## Table of calculated outward shift of the neighbours, defect formation energy and maximum shift of a host atom: point defects in crystals that contain tungsten

Listed below are 14 point defects in crystals that contain tungsten together with their outward shift of the neighbours, defect formation energy and maximum shift of a host atom. Each value comes from a calculation with PET-OMat-S in UPET.

\begin{tabular}{lrrrrr}
\hline
crystal & crystal structure & defect & mean outward shift of neighbours (Å) & defect formation energy (eV) & max. shift of a host atom (Å) \\
\hline
Ti3WC2 & Ima2 & Ti-on-W antisite, cell of 24 atoms & 0.010 & -0.6 & 0.045 \\
WMoSi4 & Cmme & Mo-on-W antisite, cell of 36 atoms & -0.002 & -0.5 & 0.004 \\
Al5CuWMo & Cmmm & Mo-on-W antisite, +1.5\% biaxial strain in the (110) plane, cell of 32 atoms & -0.001 & -0.5 & 0.013 \\
WMoSi2 & P-6m2 & Mo-on-W antisite, cell of 36 atoms & -0.010 & -0.5 & 0.010 \\
CrW2MoN4 & P3m1 & Cr-on-Mo antisite, cell of 32 atoms & -0.026 & -0.1 & 0.079 \\
TiTaW & Imma & W-on-Ta antisite, cell of 36 atoms & -0.012 & 0.6 & 0.019 \\
WMo3N4 & P-3m1 & N vacancy (next to 3 Mo and 3 W), cell of 31 atoms & -0.023 & 1.0 & 0.061 \\
WMoSiC & P3m1 & Si vacancy, cell of 35 atoms & -0.007 & 1.7 & 0.086 \\
W2MoSi5Ge & I4mm & Mo-on-Si antisite (site 3 of 5), cell of 36 atoms & 0.025 & 2.5 & 0.037 \\
W2MoS6 & – & S vacancy (next to 2 Mo and 1 W), sheet, cell of 26 atoms & 0.011 & 2.9 & 0.063 \\
W2MoSe2S4 & – & S vacancy (site 2 of 4), sheet, cell of 26 atoms & -0.001 & 3.1 & 0.069 \\
WSiGe & I4mm & Ge-on-W antisite, cell of 27 atoms & 0.064 & 3.7 & 0.089 \\
WMo2Se6 & – & Se-on-Mo antisite (site 1 of 2), sheet, cell of 27 atoms & 0.129 & 4.7 & 0.195 \\
WMo2Se4S2 & – & W-on-Se antisite (next to 1 Mo and 2 W), sheet, cell of 27 atoms & 0.015 & 5.5 & 0.070 \\
\hline
\end{tabular}

In most cases, a higher defect formation energy goes together with a larger maximum shift of a host atom. Comparing the Mo-on-Si antisite in W2MoSi5Ge with the Cr-on-Mo antisite in CrW2MoN4 shows an exception. The defect formation energy of the Mo-on-Si antisite in W2MoSi5Ge is higher (2.5 eV against -0.1 eV), while its maximum shift of a host atom is smaller (0.037 Å against 0.079 Å). Splitting the table by whether the crystals contain selenium gives 3 crystals with a mean defect formation energy of 4.4 eV, and a mean of 0.9 eV for the rest. The defect formation energy ranges from -0.6 eV for the Ti-on-W antisite in Ti3WC2 to 5.5 eV for the W-on-Se antisite in WMo2Se4S2. Each defect is neutral, and the pure elements serve as the source and sink for the atoms exchanged.